For this table we took 8 crystals of space group Cmmm that contain oxygen and ran PBEsol calculations in Elk 10.4.9 to get their band gaps. Before any of this, the crystal structures had been relaxed with PBE. Mean atomic mass was taken straight from the formula rather than from the calculations.

| crystal | band gap (eV) | mean atomic mass (u) |
|---|---|---|
| SnTeO4 | 0.537 | 52 |
| GeSnO4 | 0.554 | 43 |
| TiSiO4 | 1.018 | 23 |
| TiGeO4 | 1.143 | 31 |
| HfTeO4 | 1.324 | 62 |
| HfGeO4 | 1.428 | 53 |
| SnSiO4 | 1.720 | 35 |
| YNbO4 | 2.224 | 41 |

Here mean atomic mass did not follow band gap in either direction in any clear way. Looking down the band gap column, YNbO4 came out on top with 2.224 eV, while SnTeO4 was at the other end with 0.537 eV.